Each of the 7 point defects in crystals that contain magnesium in the table was calculated with PBEsol in GPAW, and the rows give the resulting defect formation energy and gap between filled and empty levels.

```
crystal     crystal structure                                                                         defect  defect formation energy (eV)  gap between filled and empty levels (eV)
Mg4TeSe3                 P3m1                                     Se vacancy (site 2 of 3), cell of 31 atoms                          3.93                                       1.3
Mg2Zn2SeS3               P3m1                     Mg-on-Zn antisite (next to 1 S and 3 Se), cell of 32 atoms                         −0.99                                       1.9
Mg2VBO6                    R3                                                    B vacancy, cell of 39 atoms                         10.09                                       0.6
MgGeN2                   P3m1  Ge-on-Mg antisite, +1.6% biaxial strain in the (0001) plane, cell of 36 atoms                          1.51                                       0.0
MgCuP                    Pnma                                                    P vacancy, cell of 23 atoms                          2.51                                       0.0
MgZnS2                  P-4m2           S vacancy, +1.5% biaxial strain in the (001) plane, cell of 31 atoms                          3.92                                       2.0
MgSiN2                  I-42d                                               N interstitial, cell of 33 atoms                          4.13                                       0.7
```

The defect formation energy spans from −0.99 eV for the Mg-on-Zn antisite in Mg2Zn2SeS3 to 10.09 eV for the B vacancy in Mg2VBO6. Sorting by gap between filled and empty levels does not put the defect formation energy values into any recognisable order.

The defect energies are given for neutral defects, with atoms exchanged with the pure elements.